For 10 crystals that contain silicon, the maximum zone-centre phonon frequency without LO shift, density and shear modulus were determined by calculation. The method was PET-OMat-S and the code was UPET.

| crystal | structure | max. phonon at Γ, no LO shift (cm⁻¹) | density (g/cm³) | shear modulus (GPa) |
|---|---|---|---|---|
| NbWSi | P-62m | 462.86 | 10.77 | 110.2 |
| TiIrSi2 | P2_1/m | 419.24 | 8.54 | 53.0 |
| Ir3Ru2Si10 | I4/mmm | 371.23 | 7.55 | 40.6 |
| HfSiC2 | P-4m2 | 731.23 | 7.23 | 27.5 |
| HfNb2Si6 | C222 | 381.51 | 6.46 | 115.7 |
| TiMoSi2 | Pmn2_1 | 426.26 | 5.72 | 92.8 |
| YCd2Si2 | P-3m1 | 271.53 | 5.46 | 29.8 |
| SiGe5N8 | I-4 | 841.33 | 5.28 | 107.4 |
| Zr2TiMoSi8 | P2 | 400.73 | 5.02 | 101.2 |
| CoNi4Si10 | Immm | 394.01 | 4.84 | 44.8 |

The shear modulus is highest for HfNb2Si6, at 115.7 GPa, and lowest for HfSiC2, at 27.5 GPa. Comparison of the maximum zone-centre phonon frequency without LO shift with the shear modulus reveals no consistent trend across these crystals. For Zr2TiMoSi8 and CoNi4Si10, the maximum zone-centre phonon frequency without LO shift differs only slightly (400.73 cm⁻¹ versus 394.01 cm⁻¹), while the shear modulus differs clearly (101.2 GPa versus 44.8 GPa).